Crystals of two elements and their density and mean nearest-neighbour distance

Calculations with PBEsol in GPAW 26.7.0 gave the density and mean nearest-neighbour distance of 12 crystals of two elements. The table shows the results. The mean atomic mass comes from the chemical formula, not from the calculations.

```
crystal	structure	mean atomic mass (u)	density (g/cm³)	mean nearest-neighbour distance (Å)
BeNi	CsCl type	34	6.5	2.24
Cu2Ag	I4/mmm	78	9.8	2.56
Zr5Sb4	P6_3/mcm	105	8.1	2.88
PdSi	Pmmn	67	8.0	2.47
W2Si	P-31m	132	12.5	2.43
Hg3As2	Pn-3m	150	9.4	2.79
YFe2	P6_3/mmc	67	7.3	2.65
Fe2S3	R-3c	42	5.2	2.22
VTe	Cmcm	89	7.2	2.76
Zn2Ga	I4/mmm	67	7.3	2.72
Ga4Pt	Ccce	95	8.9	2.57
MgTe	P6_3mc	76	3.8	2.79
```

The density and the mean atomic mass tend to rise together. A higher density usually goes with a higher mean atomic mass. Cu2Ag and Zr5Sb4 break the pattern. The density is 9.8 g/cm³ for Cu2Ag and 8.1 g/cm³ for Zr5Sb4. The mean atomic mass is 78 u for Cu2Ag and 105 u for Zr5Sb4, so that of Cu2Ag is lower. The volume per atom of Zr5Sb4 is 21.415 Å³, against 13.248 Å³ for Cu2Ag. This explains why Zr5Sb4 is the less dense of the two, even with its heavier atoms. In this table, the density of W2Si is the highest, at 12.5 g/cm³. That of MgTe is the lowest, at 3.8 g/cm³.